Calculated values, r2SCAN in the unnamed code: minimum direct gap and mean nearest-neighbour distance for 18 crystals that contain lead, one row per crystal. Mean atomic masses follow from the formulas alone.

| crystal | minimum direct gap (eV) | mean atomic mass (u) | mean nearest-neighbour distance (Å) |
|---|---|---|---|
| Si5PbC6 (P3m1) | 1.2 | 35.0 | 1.899 |
| Ti2SiPbO8 (P3m1) | 2.2 | 38.3 | 1.739 |
| CaZr2PbO6 (Pmm2) | 3.8 | 52.6 | 2.109 |
| BaZr2PbO6 (I-42m) | 3.9 | 62.3 | 2.229 |
| Ba3Zr2PbO9 (P-3m1) | 3.6 | 63.0 | 2.274 |
| ScNbPb2O6 (Amm2) | 3.2 | 64.8 | 2.029 |
| Cu2GePbS4 (I-4) | 1.2 | 66.9 | 2.352 |
| PbZrO3 (P4mm) | 3.1 | 69.3 | 2.135 |
| SrHf2PbO6 (P4/mmm) | 3.7 | 74.8 | 2.229 |
| BaHf2PbO6 (I4mm) | 4.3 | 79.8 | 2.187 |
| Cs2PbO3 (Cmcm) | 2.1 | 86.8 | 2.403 |
| ZnSnPbSe4 (I-4) | 1.4 | 101.0 | 2.565 |
| Cd2PbSe2S (I-4m2) | 1.4 | 103.7 | 2.664 |
| Cd2PbSe2S (P-3m1) | 1.4 | 103.7 | 2.847 |
| ZnPb2Se2S (I-4m2) | 1.2 | 111.6 | 2.670 |
| Zn3PbTe4 (P6_3mc) | 1.5 | 114.2 | 2.719 |
| SnPb2Se3 (Immm) | 0.2 | 128.3 | 3.043 |
| Pb3TeSe2 (C2/c) | 0.8 | 151.2 | 3.094 |

Where the mean atomic mass is higher, the mean nearest-neighbour distance is usually larger too. The rule is not strict. I note PbZrO3 as an exception. Against Ba3Zr2PbO9, it has the higher mean atomic mass (69.3 u against 63.0 u), while its mean nearest-neighbour distance is smaller (2.135 Å against 2.274 Å).